For 8 crystals with the rock-salt structure, the density and volume per atom were calculated with TPSS using VASP 6.6.1, and the results are collected in the following table. Of the quantities in the table, the mean atomic mass is the one that follows from the formula rather than from a calculation.

| crystal | density (g/cm³) | mean atomic mass (u) | volume per atom (Å³) |
|---|---|---|---|
| CeN | 8.02 | 77 | 15.946 |
| YBi | 7.89 | 149 | 31.365 |
| YSb | 5.89 | 105 | 29.686 |
| YAs | 5.52 | 82 | 24.628 |
| SrSe | 4.45 | 83 | 31.108 |
| YP | 4.36 | 60 | 22.803 |
| GeS | 4.34 | 52 | 20.021 |
| CaTe | 4.27 | 84 | 32.576 |

Of the crystals listed, CaTe has the largest volume per atom (32.576 Å³), while the smallest volume per atom belongs to CeN (15.946 Å³). In these crystals, a higher mean atomic mass generally goes along with a larger volume per atom. The trend does not hold for every pair. For CeN the mean atomic mass is 77 u, higher than the 60 u of YP, but the volume per atom of CeN is 15.946 Å³, which is smaller than the 22.803 Å³ found for YP. The volume per atom increases monotonically along YP 22.803 Å³, YAs 24.628 Å³, YSb 29.686 Å³, YBi 31.365 Å³, in which one element is replaced by the next heavier member of its group.